Values of maximum atomic spin moment and maximum gap near the Fermi level calculated for point defects in crystals that contain scandium

Listed below are the maximum atomic spin moment and maximum gap near the Fermi level of 18 point defects in crystals that contain scandium, as calculated with HSE06 using the unnamed code. All calculations were performed on structures previously relaxed with r2SCAN.

```
crystal,crystal structure,defect,max. spin moment of an atom (μB),max. gap near the Fermi level (eV)
Sc2S3,Fddd,"Bi-doped, cell of 40 atoms",0.35,0.410
Sc3AlGaN5,Cm,"Sc vacancy (site 3 of 3), cell of 29 atoms",0.64,1.299
Sc3Al2GaN6,R3,"N vacancy (site 2 of 4), cell of 23 atoms",0.07,1.306
Sc3AlIn2N6,P31m,"N interstitial, cell of 37 atoms",0.23,1.565
ScGa5N6,R3,"N interstitial, cell of 25 atoms",0.32,1.726
ScGaCu2O4,P-3m1,"Ga vacancy, cell of 31 atoms",0.28,1.876
ScZn3GaO6,R3m,"Zn vacancy (site 3 of 3), cell of 32 atoms",0.67,2.256
ScHfTaO6,P4_2nm,"Ta vacancy, cell of 35 atoms",1.18,2.357
ScGaO3,Cm,"Hg-doped, cell of 30 atoms",0.23,3.012
ScGaSiGeO7,P1,"B-doped, cell of 44 atoms",0.50,3.367
Y2Sc4O9,R3,"Y vacancy (7-fold site), cell of 59 atoms",0.73,3.758
MgSc2GeO6,P2_1/c,"F-doped, cell of 40 atoms",0.13,3.921
YScAlInO6,R3,"Zn-doped, cell of 40 atoms",0.13,4.310
Sc2AlInO6,R3,"Cd-doped, cell of 40 atoms",0.14,4.417
Sc2AlGaO6,R3,"Al vacancy, cell of 39 atoms",0.53,4.529
Y2ScAlO6,R3,"Y vacancy (site 2 of 2), cell of 39 atoms",0.67,4.780
ScTaO4,P2/c,"Ca-doped, cell of 24 atoms",0.33,4.995
YScTa2O8,P2,"Hf-doped, cell of 48 atoms",0.10,5.527
```

Of the crystals listed, Hf-doped YScTa2O8 has the largest maximum gap near the Fermi level (5.527 eV) and Bi-doped Sc2S3 the smallest maximum gap near the Fermi level (0.410 eV). The maximum atomic spin moment does not follow the maximum gap near the Fermi level in any clear way for these crystals. Comparable values of the maximum gap near the Fermi level are obtained for the Sc vacancy in Sc3AlGaN5 and the N vacancy in Sc3Al2GaN6 (1.299 eV and 1.306 eV). Their maximum atomic spin moments, however, are clearly different: 0.64 μB for the Sc vacancy in Sc3AlGaN5 and 0.07 μB for the N vacancy in Sc3Al2GaN6. A mean maximum gap near the Fermi level of 3.777 eV is obtained for the 13 crystals that contain oxygen, compared with 1.261 eV for the rest.